### Lattice parameter c and density in a set of crystals of space group Imm2

Listed below are 8 crystals of space group Imm2 together with their lattice parameter c and density, as obtained from calculations with PBE+D3(BJ) in Quantum ESPRESSO.

```
crystal    c (Å)  density (g/cm³)
AlB3P2N2  5.0072             2.21
GaB3P2N2  5.0969             2.81
AgSe2N    5.3489             5.95
In2Se3    5.7296             5.40
AlB7P8    5.7605             2.27
AlB3P4    5.9751             2.26
Ga4PN3    6.1234             5.37
InB3P2N2  5.5227             3.46
```

For the crystals considered here, the density and the lattice parameter c vary largely independently of each other. The 5 crystals that contain boron have a mean density of 2.60 g/cm³, compared with 5.57 g/cm³ for the remaining ones. The series AlB3P2N2 2.21 g/cm³, GaB3P2N2 2.81 g/cm³, InB3P2N2 3.46 g/cm³ replaces one element by successive members further down the same group. The density increases with every step. The highest density in the table belongs to AgSe2N (5.95 g/cm³), whereas the lowest density is found for AlB3P2N2 (2.21 g/cm³).